## Values of Fermi velocity and density of states near the Fermi level in crystals of space group Cmmm

Calculations with WC, run in FLEUR, provide the Fermi velocity and density of states near the Fermi level of the 11 crystals of space group Cmmm below. Before these calculations, a relaxation with r2SCAN fixed the crystal structures. The mean atomic mass does not come from the calculations. It follows from the formula.

<table>
<tr><th>crystal</th><th>mean Fermi velocity (×10⁵ m/s)</th><th>DOS within 0.2 eV of the Fermi level (states/eV per atom)</th><th>mean atomic mass (u)</th></tr>
<tr><td>CuAu3</td><td>10.60</td><td>0.3</td><td>163.61</td></tr>
<tr><td>ZnAu3</td><td>9.15</td><td>0.3</td><td>164.07</td></tr>
<tr><td>NbW</td><td>7.34</td><td>0.6</td><td>138.37</td></tr>
<tr><td>VW3</td><td>6.14</td><td>0.5</td><td>150.62</td></tr>
<tr><td>PtIr</td><td>5.46</td><td>1.2</td><td>193.65</td></tr>
<tr><td>NiCu3</td><td>5.43</td><td>0.5</td><td>62.33</td></tr>
<tr><td>MnIr</td><td>4.63</td><td>0.9</td><td>123.58</td></tr>
<tr><td>CuIr</td><td>3.84</td><td>1.1</td><td>127.88</td></tr>
<tr><td>AgIr</td><td>3.71</td><td>1.1</td><td>150.05</td></tr>
<tr><td>TiCo2Mo</td><td>3.35</td><td>1.1</td><td>65.42</td></tr>
<tr><td>NiIr</td><td>2.98</td><td>1.8</td><td>125.46</td></tr>
</table>

Among the crystals that contain iridium, 5 in number, the density of states near the Fermi level averages 1.2 states/eV per atom. Among the rest it averages 0.6 states/eV per atom. A higher density of states near the Fermi level generally goes along with a lower Fermi velocity in this table, although the trend is not strict. Against the trend, the Fermi velocity of PtIr is higher than that of MnIr, 5.46 ×10⁵ m/s against 4.63 ×10⁵ m/s, although its density of states near the Fermi level is higher, 1.2 states/eV per atom against 0.9 states/eV per atom.